The table below lists the band gaps of 10 crystals that contain tellurium, calculated with revPBE in Elk. The crystal structures were relaxed beforehand with PBEsol, a different method from the one used for these calculations. You do not need a calculation for the mean atomic mass: it is determined by the formula alone. Keep in mind that revPBE usually gives band gaps that are smaller than measured.

| crystal | band gap (eV) | mean atomic mass (u) |
|---|---|---|
| CaTe (rock salt) | 1.50 | 83.84 |
| Cs2Te (P6_3/mmc) | 2.04 | 131.14 |
| BaTe (rock salt) | 1.64 | 132.47 |
| ZrTeO4 (Cmmm) | 1.27 | 47.14 |
| GeTeO4 (Cmmm) | 0.53 | 44.04 |
| InTe (rock salt) | 0.00 | 121.21 |
| SrTe (rock salt) | 1.74 | 107.61 |
| K2Te (antifluorite) | 2.50 | 68.60 |
| SnTe (rock salt) | 0.00 | 123.16 |
| PbTe (rock salt) | 0.76 | 167.40 |

The series CaTe 1.50 eV, SrTe 1.74 eV, BaTe 1.64 eV replaces one element by the next one down its group, yet the band gap goes up at some steps and down at others. No clear connection between the mean atomic mass and the band gap can be seen in this table.